Listed below are 14 crystals that contain potassium with their Poisson's ratio and shear modulus, as computed with PBEsol in VASP. Such results leave open whether every crystal listed can be synthesized. Several are hypothetical structures.

```
crystal         structure  Poisson's ratio  shear modulus (GPa)
CsKBi2O6            Fm-3m           0.2116                   69
K2Y2SO3                Pm           0.2641                   36
K2Be2SbAs           P-6m2           0.2048                   27
KMnAs              P4/nmm           0.1790                   19
RbKCu2O4             Amm2           0.3170                   16
KNa3Mg4Sb4           I4mm           0.2740                   15
Rb2KTaO8            I-42m           0.3173                   13
K4Li4Te3S            I4mm           0.2392                   13
KAgCl2             P4/mmm           0.3418                   11
K2S          antifluorite           0.2854                   10
K4Na4AsPCl2            Pm           0.2926                    7
KAg                P4/mmm           0.2946                    7
CsKI2              P4/mmm           0.3015                    5
KGaIn2              F-43m           0.4599                    2
```

The highest and lowest values of the Poisson's ratio are those of KGaIn2 (0.4599) and KMnAs (0.1790). In general, the Poisson's ratio is lower where the shear modulus is higher. RbKCu2O4 departs from this tendency: its shear modulus is higher than that of K2S (16 GPa against 10 GPa), yet its Poisson's ratio is higher (0.3170 against 0.2854). The 3 crystals in the table that contain arsenic differ in mean Poisson's ratio from the others: 0.2255 compared with 0.3006.